### Crystals that contain indium: maximum zone-centre phonon frequency without LO shift and formation energy

Calculated maximum zone-centre phonon frequency without LO shift and formation energy are tabulated for 18 crystals that contain indium. Calculations were done with PBE in VASP. No calculation was needed for the mean atomic mass, which follows directly from the formula.

| crystal | structure | mean atomic mass (u) | max. phonon at Γ, no LO shift (cm⁻¹) | formation energy (eV/atom) |
|---|---|---|---|---|
| In5As3P2 | Imm2 | 86 | 301.41 | -0.234 |
| ScInCu2O4 | P-3m1 | 44 | 699.48 | -1.759 |
| Al2InAsP2 | Cm | 51 | 424.23 | -0.444 |
| In4SbAs2P | P-42m | 95 | 268.40 | -0.182 |
| InTlBrCl | P4mm | 109 | 125.71 | -0.848 |
| ZnInNiAs | P3m1 | 78 | 226.90 | -0.116 |
| Y3InN4 | C2/m | 55 | 544.85 | -1.217 |
| GaInSb2 | C2/m | 107 | 130.14 | 0.022 |
| LiIn | Fd-3m | 61 | 262.22 | -0.273 |
| InAg | CsCl type | 111 | 92.20 | 0.040 |
| In3Sb2As | Imm2 | 110 | 197.09 | -0.152 |
| InBN2 | P3m1 | 38 | 1121.22 | 0.199 |
| ScInSi2O7 | C2 | 30 | 1107.22 | -2.710 |
| GaIn3N4 | P-43m | 59 | 570.06 | -0.009 |
| GaIn2P3 | Imm2 | 65 | 346.18 | -0.283 |
| YSc2InN4 | Cmmm | 44 | 605.50 | -1.246 |
| ScInAsN | P3m1 | 62 | 453.13 | -0.567 |
| Cs4VInP4 | I222 | 82 | 369.56 | -0.439 |

Where the mean atomic mass is higher, the maximum zone-centre phonon frequency without LO shift is usually lower. Compare Cs4VInP4 (mean atomic mass 82 u, maximum zone-centre phonon frequency without LO shift 369.56 cm⁻¹) with LiIn (mean atomic mass 61 u, maximum zone-centre phonon frequency without LO shift 262.22 cm⁻¹). Cs4VInP4 has the higher mean atomic mass, yet the higher maximum zone-centre phonon frequency without LO shift. The maximum zone-centre phonon frequency without LO shift ranges from 92.20 cm⁻¹ for InAg to 1121.22 cm⁻¹ for InBN2. The mean maximum zone-centre phonon frequency without LO shift is 716.33 cm⁻¹ for the 4 crystals that contain scandium and 355.73 cm⁻¹ for all others. Whether each of these crystals can be made is not shown by such calculations, and some are known only on paper.